Reading a table of density of states near the Fermi level and work function for films that contain titanium

Each row of the table is one of 9 films that contain titanium, and the columns give the density of states near the Fermi level and work function. These values were obtained by calculation with vdW-DF-C09 in SIESTA. The geometry of each crystal comes from an earlier relaxation with PBEsol, a separate method.

| crystal | crystal structure | film | DOS within 0.2 eV of the Fermi level (states/eV per atom) | work function (eV) |
|---|---|---|---|---|
| TiN(001) | rock salt | 14.7 Å | 0.44 | 2.88 |
| ZrTi5N6(100) | C2/m | 19.2 Å | 0.43 | 3.01 |
| TiMoN(110) | I4_1md | 4.4 Å | 1.01 | 3.38 |
| Ti2SiGe(010) | Cmmm | 8.6 Å | 0.73 | 3.52 |
| Ti2Mo2CN(100) | I-4m2 | 8.4 Å | 0.72 | 3.60 |
| HfTiSi4(010) | Amm2 | 7.2 Å | 0.64 | 4.35 |
| TiIrO4(100) | – | 10 Å, O at the surface | 0.60 | 5.92 |
| Ti3Ir3Se2O10(100) | – | 10 Å, Se at the surface | 0.63 | 5.93 |
| Ti3Ir3S2O10(100) | – | 10 Å, S at the surface | 0.61 | 6.22 |

Plotting work function against density of states near the Fermi level for these crystals would give no clear trend. Even with nearly equal density of states near the Fermi level, at 0.64 states/eV per atom for HfTiSi4(010) and 0.63 states/eV per atom for Ti3Ir3Se2O10(100), the two crystals differ clearly in work function, which is 4.35 eV and 5.93 eV. Scanning the density of states near the Fermi level column, you will find the largest value for TiMoN(110), at 1.01 states/eV per atom, and the smallest for ZrTi5N6(100), at 0.43 states/eV per atom.